# Ionisation energy, band gap and electron affinity across films with (10-10) faces

Calculations with LDA in PySCF supplied the ionisation energy, band gap and electron affinity shown for the 8 films with (10-10) faces in this table. The geometries are taken from an earlier relaxation carried out with PBEsol.

\begin{tabular}{lrrrrr}
\hline
crystal & crystal structure & film & ionisation energy (eV) & band gap (eV) & electron affinity (eV) \\
\hline
LiBr(10-10) & wurtzite & 14.3 Å & 7.47 & 4.631 & 2.840 \\
CdTe(10-10) & wurtzite & 4.0 Å & 5.27 & 1.903 & 3.367 \\
AlSb(10-10) & wurtzite & 11.3 Å & 5.05 & 1.008 & 4.044 \\
CdS(10-10) & NiAs type & 9.9 Å & 5.88 & 0.605 & 5.273 \\
Sn3Te2S(10-10) & P-3m1 & 7.5 Å & 5.15 & 0.441 & 4.708 \\
HgS(10-10) & P3\_221 & 11.9 Å & 6.12 & 1.402 & 4.722 \\
Sn3Se2S(10-10) & P-3m1 & 7.2 Å & 5.24 & 0.580 & 4.664 \\
GaN(10-10) & wurtzite & 11.0 Å & 6.07 & 1.631 & 4.441 \\
\hline
\end{tabular}

Sorting the table by ionisation energy shows the band gap changing in the same direction in most cases, if not in all. Not every pair follows it, however. For HgS(10-10) the ionisation energy is 6.12 eV and for CdTe(10-10) it is 5.27 eV, so HgS(10-10) has the higher ionisation energy, but its band gap of 1.402 eV is smaller than the 1.903 eV found for CdTe(10-10).